# Calculated product of resistivity and mean free path, phonon-limited resistivity at 300 K, Drude plasma energy and electron–phonon coupling constant of crystals of two elements

The product of resistivity and mean free path, phonon-limited resistivity at 300 K, Drude plasma energy and electron–phonon coupling constant of 15 crystals of two elements were calculated with PBEsol in the unnamed plane-wave code, and the results are collected in the following table.

```
crystal    structure  resistivity × mean free path (×10⁻¹⁶ Ω m²)  resistivity from phonons at 300 K (μΩ cm)  Drude plasma energy (eV)  electron–phonon coupling λ
YNi2     cubic Laves                                      24.439                                         22                      2.85                       0.141
W2P3           P-6m2                                      23.822                                         32                      3.23                       0.296
Ti2C       CdI2 type                                      14.317                                         22                      3.37                       0.245
Ag2O       CdI2 type                                      10.121                                         35                      4.84                       0.522
HfMo2    cubic Laves                                      11.459                                         12                      5.19                       0.282
Au5Sn             C2                                      11.796                                         13                      6.44                       0.438
Li3Zn2          R-3m                                      10.204                                         14                      6.47                       0.505
Au2Pt           Immm                                       9.550                                          3                      6.76                       0.118
InSe       rock salt                                      10.519                                         38                      6.79                       1.242
CdPt          P4/mmm                                      10.836                                          4                      7.18                       0.155
InAg5            R32                                      10.982                                          5                      7.40                       0.210
PtRu          P4/nmm                                       5.527                                          9                      7.52                       0.438
AlAg5          P-62m                                      10.480                                          5                      7.53                       0.235
IrRu           P-3m1                                       5.167                                          8                      7.99                       0.416
CuAg3         I4/mmm                                       8.114                                          2                      8.93                       0.143
```

A larger product of resistivity and mean free path is, for most entries, accompanied by a lower Drude plasma energy. One exception concerns InAg5 and Ag2O. The product of resistivity and mean free path is larger for InAg5 (10.982 ×10⁻¹⁶ Ω m²) than for Ag2O (10.121 ×10⁻¹⁶ Ω m²), whereas the Drude plasma energy is higher for InAg5 (7.40 eV) than for Ag2O (4.84 eV). Likewise, CdPt combines a larger product of resistivity and mean free path than Li3Zn2 (10.836 ×10⁻¹⁶ Ω m² versus 10.204 ×10⁻¹⁶ Ω m²) with a higher Drude plasma energy (7.18 eV versus 6.47 eV). The Drude plasma energy ranges from 2.85 eV for YNi2 to 8.93 eV for CuAg3.